### Crystals that contain lead: band gaps

The band gaps shown here were obtained from HSE06@PBE calculations in GPAW 26.7.0 for 18 crystals that contain lead. For the geometry, structures that had previously been relaxed with r2SCAN were used. The mean atomic mass in the table was not a result of the calculations but followed directly from the formula of each crystal.

| crystal | structure | band gap (eV) | mean atomic mass (u) |
|---|---|---|---|
| HfSi3PbO9 | P-6c2 | 5.052 | 44 |
| BaHf2PbO6 | Pmm2 | 4.977 | 80 |
| SnPbF4 | C222_1 | 4.125 | 67 |
| Pb2CBr2O3 | P4/mbm | 3.739 | 79 |
| In2PbO4 | Ama2 | 3.618 | 72 |
| RbPbBr3 | Pnma | 3.582 | 106 |
| HfSnPb2O6 | I4mm | 3.509 | 81 |
| ZrSnPb2O6 | P4mm | 3.479 | 72 |
| Nb2Pb4O9 | P-3m1 | 3.479 | 77 |
| LaAlPbO4 | I4mm | 3.382 | 62 |
| BaSn2PbO6 | P4/mmm | 2.845 | 68 |
| Ba2PbO4 | Pbam | 2.537 | 78 |
| Pb2O3 | P2_1/c | 1.914 | 92 |
| WPb3O6 | Fm-3m | 1.156 | 90 |
| Pb8Te6SeS | P-1 | 1.007 | 158 |
| Pb3Te2Se | P-3m1 | 0.936 | 159 |
| Cd3Pb9Te6Se4S2 | C2/m | 0.876 | 139 |
| Pb2SeS | P4/nmm | 0.697 | 131 |

- HfSi3PbO9 had the largest band gap of all the crystals, 5.052 eV, whereas the band gap of Pb2SeS was the smallest, 0.697 eV.
- When the crystals were compared, those with a larger band gap mostly had a lower mean atomic mass.
- The trend was broken by BaHf2PbO6 and LaAlPbO4: although the band gap of BaHf2PbO6 (4.977 eV) was larger than that of LaAlPbO4 (3.382 eV), its mean atomic mass (80 u) was higher than that of LaAlPbO4 (62 u).
- The mean band gap was 0.879 eV for the 4 crystals that contain selenium and 3.385 eV for the remaining ones.